Calculations with HSE06@PBE in GPAW yield the ionisation energy and band gap for 9 films with (11-20) faces. These values make up the table. Before these calculations, the structures were relaxed with PBE.

| crystal | crystal structure | film | ionisation energy (eV) | band gap (eV) |
|---|---|---|---|---|
| SiGe3(11-20) | R3m | 10.0 Å, H-capped | 4.77 | 1.470 |
| Pb2TeSe(11-20) | R-3m | 9.0 Å | 5.10 | 1.495 |
| CaBe2CS(11-20) | P3m1 | 3.4 Å | 3.27 | 1.758 |
| AlInAsP(11-20) | R3m | 8.2 Å | 5.66 | 1.982 |
| LiNbS3(11-20) | R3c | 6.3 Å | 6.66 | 2.198 |
| Mg2PCl(11-20) | P3m1 | 11.9 Å | 5.50 | 2.320 |
| Cd2SeS(11-20) | R3m | 6.4 Å | 6.38 | 2.375 |
| KYS2(11-20) | R-3m | 8.1 Å | 5.40 | 3.681 |
| Mg2SeS(11-20) | P3m1 | 10.4 Å | 6.95 | 3.927 |

As a rule, a larger band gap goes with a higher ionisation energy, though the rule need not hold for every pair. KYS2(11-20) and LiNbS3(11-20) form an exception. The band gap of KYS2(11-20) (3.681 eV) is larger than that of LiNbS3(11-20) (2.198 eV). Even so, the ionisation energy of KYS2(11-20) (5.40 eV) is lower than that of LiNbS3(11-20) (6.66 eV).

The band gap ranges from 1.470 eV for SiGe3(11-20) to 3.927 eV for Mg2SeS(11-20). The 5 crystals that contain sulfur have a mean band gap of 2.788 eV. The others average 1.817 eV.